For 13 crystals of space group P-3m1, we calculated the density of states near the Fermi level, band gap, mean nearest-neighbour distance and density with rSCAN, using VASP 6.6.1, and the results are collected in the table below.

| crystal | DOS within 0.2 eV of the Fermi level (states/eV per atom) | band gap (eV) | mean nearest-neighbour distance (Å) | density (g/cm³) |
|---|---|---|---|---|
| VMoC2 | 0.759 | 0.000 | 2.134 | 7.18 |
| MgSc2C2 | 0.046 | 0.000 | 2.347 | 3.44 |
| MgTl2C2 | 0.263 | 0.000 | 2.363 | 8.99 |
| Lu2MgC2 | 0.040 | 0.000 | 2.443 | 8.79 |
| Fe3Co2Pt | 0.881 | 0.000 | 2.453 | 10.76 |
| Al3Pt2 | 0.164 | 0.000 | 2.512 | 9.83 |
| Ta2NbP3 | 0.583 | 0.000 | 2.516 | 9.38 |
| SrSi2Ge2 | 0.217 | 0.000 | 2.606 | 4.18 |
| TaV | 1.448 | 0.000 | 2.624 | 11.90 |
| TiTa | 1.327 | 0.000 | 2.873 | 10.66 |
| ZrTa | 1.531 | 0.000 | 2.990 | 11.03 |
| ScTa | 1.095 | 0.000 | 3.012 | 9.10 |
| HfTa | 1.389 | 0.000 | 3.024 | 14.84 |

Of all the entries, HfTa reaches the highest density, 14.84 g/cm³, whereas MgSc2C2 shows the lowest, 3.44 g/cm³. In general, the density of states near the Fermi level is higher where the density is higher, although the trend is not strict.

Compare Al3Pt2 with VMoC2. The density is higher for Al3Pt2 (9.83 g/cm³ against 7.18 g/cm³), but the density of states near the Fermi level of Al3Pt2 is lower (0.164 states/eV per atom against 0.759 states/eV per atom). The mean density is 11.15 g/cm³ among the 6 crystals that contain tantalum and 7.60 g/cm³ among the rest. With an almost equal density, 8.99 g/cm³ for MgTl2C2 and 9.10 g/cm³ for ScTa, the two crystals still differ clearly in their density of states near the Fermi level: 0.263 states/eV per atom against 1.095 states/eV per atom.